For 13 crystals of space group I4/mmm, we calculated the volume per atom and density of states near the Fermi level. The calculations used AM05 and were carried out in VASP 6.6.1.

```
crystal	volume per atom (Å³)	DOS within 0.2 eV of the Fermi level (states/eV per atom)
Al3Ag	16.376	0.34
AlAu2	16.047	0.24
V2In	15.525	0.72
InAuSn	22.596	0.44
V2Al	13.810	0.90
SrNi2Ge2	17.334	0.64
ZrNi2Si2	13.367	0.58
WSi2	13.276	0.08
ThGa2Ru2	17.768	0.45
SrAg2Ge2	20.883	0.30
CaNi2P2	13.768	0.42
CoPt2Si6	14.560	0.16
V2Ga	13.437	0.91
```

- V2Ga has the highest density of states near the Fermi level in the table. The lowest belongs to WSi2.
- Knowing the density of states near the Fermi level of a crystal here says little about its volume per atom.
- Look at V2Al 0.90 states/eV per atom, V2Ga 0.91 states/eV per atom, V2In 0.72 states/eV per atom. Here one element steps down its group of the periodic table, but the density of states near the Fermi level does not change in a single direction.
- Crystals that contain vanadium number 3 here. They have a mean density of states near the Fermi level of 0.84 states/eV per atom, while the others have one of 0.36 states/eV per atom.